### Crystals that contain germanium: formation energy and volume per atom

For 12 crystals that contain germanium, we calculated formation energy and volume per atom with PET-OMAD-S, using UPET. The results are given in the following table. The mean atomic mass requires no calculation of the crystal. It is obtained from the formula alone.

<table>
<tr><th>crystal</th><th>formation energy (eV/atom)</th><th>mean atomic mass (u)</th><th>volume per atom (Å³)</th></tr>
<tr><td>Ge2Pb5C3 (R3m)</td><td>1.0947</td><td>122</td><td>22.78</td></tr>
<tr><td>Ge5Sn2Te7 (C2/m)</td><td>-0.1449</td><td>107</td><td>27.07</td></tr>
<tr><td>Ge5Te3S2 (Cm)</td><td>-0.1494</td><td>81</td><td>23.70</td></tr>
<tr><td>Si5Ge3Sn4 (Cm)</td><td>0.1714</td><td>69</td><td>27.37</td></tr>
<tr><td>Si2Ge3Sn (P3m1)</td><td>0.0730</td><td>65</td><td>23.50</td></tr>
<tr><td>Si5Ge6Sn (P-4m2)</td><td>0.0350</td><td>58</td><td>22.30</td></tr>
<tr><td>Ge2SnC2 (R3m)</td><td>0.8169</td><td>58</td><td>15.35</td></tr>
<tr><td>GeS (R3m)</td><td>-0.2856</td><td>52</td><td>19.49</td></tr>
<tr><td>SiGeSn2N4 (Pmc2_1)</td><td>-0.3133</td><td>49</td><td>13.21</td></tr>
<tr><td>SiGe4SnC6 (Cm)</td><td>0.3832</td><td>42</td><td>12.28</td></tr>
<tr><td>Si12Ge3C (Pm)</td><td>0.0986</td><td>35</td><td>19.02</td></tr>
<tr><td>Si7GeC8 (P3m1)</td><td>-0.1830</td><td>23</td><td>10.54</td></tr>
</table>

The mean atomic mass and the volume per atom tend to rise together: a higher mean atomic mass usually comes with a larger volume per atom. Against this trend, Ge2Pb5C3 has a higher mean atomic mass than Si5Ge3Sn4 (122 u versus 69 u), and still the volume per atom of Ge2Pb5C3 is smaller: 22.78 Å³ against 27.37 Å³.